We ran PBE calculations in VASP 6.6.1 on 11 crystals that contain chromium, and the table shows the resulting volume per atom, formation energy and maximum atomic spin moment.

```
crystal                 volume per atom (Å³)  formation energy (eV/atom)  max. spin moment of an atom (μB)
La5CrSn3 (P6_3/mcm)                     31.5                      -0.451                              3.78
Lu2CrAl3 (P6_3/mmc)                     19.1                      -0.360                              2.71
Cr3Co3C (Fd-3m)                         10.3                       0.084                              0.93
ZrHfCr3N5 (Imm2)                        10.3                      -0.935                              2.62
MgCr4CuSe8 (F-43m)                      21.2                      -0.594                              2.92
Mn4Cr8SiGe3 (R-3m)                      12.7                      -0.032                              2.81
SrCr2Sn3 (P2_12_12)                     25.0                       0.193                              2.88
Cr3Al6Ga3Si (P6_3/mmc)                  14.8                      -0.154                              0.01
ScCrB2 (P6_3/mmc)                       11.6                      -0.371                              0.00
Cr3Ru3B (Fd-3m)                         12.4                       0.279                              0.00
Ti2CrCN2 (P-3m1)                         9.5                      -1.044                              2.41
```

Sorting the table by volume per atom shows the maximum atomic spin moment mostly rising with it, so crystals with a larger volume per atom usually have a larger maximum atomic spin moment. The tendency does not hold for Cr3Ru3B and Ti2CrCN2. Although the volume per atom of Cr3Ru3B is larger (12.4 Å³ against 9.5 Å³), its maximum atomic spin moment is smaller than that of Ti2CrCN2 (0.00 μB against 2.41 μB). A further exception is found in Cr3Al6Ga3Si and ZrHfCr3N5, where Cr3Al6Ga3Si has the larger volume per atom of the two (14.8 Å³ versus 10.3 Å³) while its maximum atomic spin moment (0.01 μB) is smaller than that of ZrHfCr3N5 (2.62 μB).